**Computed maximum gap near the Fermi level and defect formation energy across point defects in crystals that contain indium**

For 7 point defects in crystals that contain indium, we calculated the maximum gap near the Fermi level and defect formation energy with r2SCAN as implemented in GPAW 26.7.0.

```
crystal,crystal structure,defect,max. gap near the Fermi level (eV),defect formation energy (eV)
In2CdSe4,P-42m,"In-on-Cd antisite, cell of 28 atoms",1.22,0.9
InAgS2,I-42d,"In vacancy, cell of 31 atoms",0.93,4.8
In2Se3,P6_1,"Se vacancy (site 3 of 3), cell of 29 atoms",1.52,0.4
LiInTe2,I-42d,"Li vacancy, cell of 31 atoms",1.80,2.9
Ga4In2SeS5,–,"Ga vacancy (site 3 of 4), sheet, cell of 35 atoms",1.43,3.1
ScAl2InO6,R3,"In-on-Sc antisite, cell of 40 atoms",4.15,5.1
AlInAs2,Cm,"In vacancy (site 2 of 3), cell of 23 atoms",1.01,3.8
```

No consistent trend connects the defect formation energy with the maximum gap near the Fermi level in this table.

All defects are neutral. Their energies refer to atoms exchanged with the pure elements.